**A table of density, Young's modulus and longitudinal speed of sound for crystals that contain hafnium**

For 12 crystals that contain hafnium, the density, Young's modulus and longitudinal speed of sound were calculated with MACE-MPA-0 using MACE, and the results are given below.

| crystal | structure | density (g/cm³) | Young's modulus (GPa) | longitudinal speed of sound (km/s) |
|---|---|---|---|---|
| HfV2O6 | P-3m1 | 7.049 | 210.31 | 7.02 |
| Mg4HfSnO8 | C2/m | 5.159 | 175.21 | 6.65 |
| Ca4Zr3HfS12 | Pm | 3.756 | 64.76 | 4.76 |
| HfCo2MoSi2 | Pmn2_1 | 9.322 | 258.56 | 6.15 |
| Hf5B4C | R-3m | 11.267 | 251.90 | 5.34 |
| Hf2Ti2N3 | R3m | 9.742 | 271.75 | 6.12 |
| HfZnO3 | R-3 | 8.154 | 70.52 | 4.78 |
| ZrHfNb2N4 | P3m1 | 9.390 | 443.51 | 7.64 |
| Zr2HfNiSi4 | Pm | 6.769 | 142.62 | 5.45 |
| CaHf2PbO6 | P4/mmm | 8.255 | 215.10 | 5.83 |
| Mg4HfTiO8 | C2/m | 4.653 | 189.11 | 7.31 |
| Y4Hf2TiSnO14 | C2/m | 6.454 | 251.66 | 7.02 |

- The highest density belongs to Hf5B4C, at 11.267 g/cm³, while Ca4Zr3HfS12 has the lowest, at 3.756 g/cm³.
- As a tendency, the density increases with the Young's modulus, so crystals with a higher Young's modulus mostly show a higher density.
- Compared with HfZnO3, Mg4HfTiO8 has a higher Young's modulus (189.11 GPa against 70.52 GPa) but a lower density (4.653 g/cm³ against 8.154 g/cm³), which runs against the trend.
- With a Young's modulus of 251.90 GPa, Hf5B4C is very close to Y4Hf2TiSnO14 (251.66 GPa), but its density of 11.267 g/cm³ differs clearly from the 6.454 g/cm³ of Y4Hf2TiSnO14.